The formation energy and volume per atom of 15 crystals of three elements were computed at the vdW-DF-cx level with SIESTA 5.4.2. The table below gives the results.

| crystal | structure | formation energy (eV/atom) | volume per atom (Å³) |
|---|---|---|---|
| CaTiF6 | Fm-3m | -3.766 | 17.76 |
| CsNbO3 | cubic perovskite | -2.606 | 13.91 |
| TiWO5 | I4mm | -2.479 | 17.50 |
| AgSiF6 | P-1 | -2.356 | 11.88 |
| ScVI6 | P-31m | -1.347 | 35.59 |
| Al5InN6 | C2/m | -1.213 | 9.25 |
| GePbO2 | Cm | -1.206 | 16.95 |
| ZrTi3Si4 | Pm | -0.842 | 15.51 |
| HfAl2Ru | F-43m | -0.483 | 15.71 |
| ZnSn2Te3 | P-3m1 | -0.261 | 29.17 |
| Ge2SnTe3 | Immm | -0.199 | 28.64 |
| PdRuSn8 | I-4c2 | -0.181 | 23.89 |
| Ni2CuSn | Pmm2 | -0.088 | 13.12 |
| TiCu4W3 | I4mm | 0.260 | 13.90 |
| InB3Sb4 | P-43m | 0.514 | 22.30 |

No clear relation between the formation energy and the volume per atom appeared in this table. The largest volume per atom in the table belonged to ScVI6 (35.59 Å³), the smallest to Al5InN6 (9.25 Å³).